For 14 crystals of four elements, the effective hole mass and maximum zone-centre phonon frequency without LO shift were calculated with PBEsol, using VASP 6.6.1. The results are given in the following table. The mean atomic mass required no calculation of the crystal and was obtained from the formula alone.

| crystal | hole mass (mₑ) | mean atomic mass (u) | max. phonon at Γ, no LO shift (cm⁻¹) |
|---|---|---|---|
| BaLi2Ta2O7 (I4/mmm) | 1.4 | 52.09 | 780 |
| Sr3ZrTi2O9 (P4/mmm) | 1.4 | 39.59 | 783 |
| Ba2NbAlO6 (Fm-3m) | 1.1 | 49.05 | 760 |
| KInBrCl (P4mm) | 1.1 | 67.32 | 138 |
| Ti2NiPtGe2 (R3m) | 1.0 | 82.46 | 296 |
| Ca2HgC3N6 (C2/m) | 0.9 | 33.40 | 2045 |
| Li2ScBiS4 (C2/m) | 0.7 | 49.51 | 314 |
| Al2Au2SeS3 (C2) | 0.6 | 77.88 | 420 |
| AuCSN (P6_3mc) | 0.6 | 63.76 | 2189 |
| TaCu3As2I2 (Cmm2) | 0.4 | 96.90 | 270 |
| Zn2BeSe2S (Imm2) | 0.3 | 54.96 | 525 |
| Al2AgAsSe2 (I-4m2) | 0.3 | 65.78 | 394 |
| Al4SbAsP2 (P-42m) | 0.3 | 45.82 | 395 |
| Cd4TeSe2S (Pm) | 0.2 | 95.91 | 259 |

The mean atomic mass and the maximum zone-centre phonon frequency without LO shift tended to move in opposite directions: where the mean atomic mass was higher, the maximum zone-centre phonon frequency without LO shift was usually lower. This did not hold for AuCSN and Al4SbAsP2. The mean atomic mass of AuCSN, 63.76 u, exceeded that of Al4SbAsP2, 45.82 u, but the maximum zone-centre phonon frequency without LO shift of AuCSN was higher, at 2189 cm⁻¹ against 395 cm⁻¹. Al2Au2SeS3 and Li2ScBiS4 also departed from the tendency: the mean atomic mass of Al2Au2SeS3 was higher (77.88 u compared with 49.51 u), but its maximum zone-centre phonon frequency without LO shift (420 cm⁻¹) was higher than the maximum zone-centre phonon frequency without LO shift of Li2ScBiS4 (314 cm⁻¹). The maximum zone-centre phonon frequency without LO shift ranged from 138 cm⁻¹ for KInBrCl to 2189 cm⁻¹ for AuCSN. The calculations themselves did not show that all the crystals were attainable, and some were known only as theoretical structures.